**Calculated density and volume per atom for crystals of space group P4/mmm**

I ran PET-OMAD-S calculations in UPET 0.3.1 for 13 crystals of space group P4/mmm and collected their density and volume per atom in the table below. The mean atomic mass in the table is not a calculated result. It follows from the formula.

\begin{tabular}{lrrr}
\hline
crystal & density (g/cm³) & mean atomic mass (u) & volume per atom (Å³) \\
\hline
AgIr3 & 19.34 & 171 & 14.7 \\
La6MgZn & 6.37 & 115 & 30.1 \\
SrSnTe2 & 5.68 & 115 & 33.7 \\
GeSnTeSe & 6.24 & 99 & 26.5 \\
Ge2Sn2TeSe3 & 6.16 & 93 & 25.2 \\
MgSnTeSe & 5.58 & 87 & 26.0 \\
Li2InPb & 6.90 & 84 & 20.2 \\
CuRu & 10.84 & 82 & 12.6 \\
ZrTiPb2O6 & 8.19 & 65 & 13.2 \\
ZnCu & 8.70 & 64 & 12.3 \\
KLaSn2O6 & 6.29 & 51 & 13.5 \\
Al4CuRu & 4.63 & 45 & 16.3 \\
AlCu & 5.79 & 45 & 13.0 \\
\hline
\end{tabular}

SrSnTe2 has the largest volume per atom in the table, 33.7 Å³, and ZnCu has the smallest volume per atom, 12.3 Å³. Sorting by mean atomic mass roughly sorts by volume per atom too, since higher mean atomic masses tend to come with larger volumes per atom. One pair that does not fit is CuRu (mean atomic mass 82 u, volume per atom 12.6 Å³) and Al4CuRu (mean atomic mass 45 u, volume per atom 16.3 Å³). The mean atomic mass of CuRu is higher, and still its volume per atom is smaller.

Calculations of this kind leave open whether all these crystals can be made. Some of them exist only on paper.